## Calculated minimum direct gaps for crystals of space group P6_3/mmc

For 9 crystals of space group P6_3/mmc, the table gives the minimum direct gaps as calculated in GPAW 26.7.0 at the PBE0@PBE level. These calculations start from structures relaxed with PBEsol. Unlike the other columns, the mean atomic mass is fixed by the formula alone.

```
crystal  mean atomic mass (u)  minimum direct gap (eV)
RbMgF3                   33.4                   10.055
C                        12.0                    6.990
YAlO3                    32.8                    6.478
LuGaO3                   58.5                    5.518
RbO                      50.7                    5.023
AlAgO2                   41.7                    4.947
Mg3ReH7                  24.2                    4.453
LiNbO2                   33.0                    3.097
NaS                      27.5                    3.077
```

Sorting the rows by minimum direct gap leaves the mean atomic mass without any recognisable pattern. The minimum direct gap ranges from 3.077 eV for NaS to 10.055 eV for RbMgF3.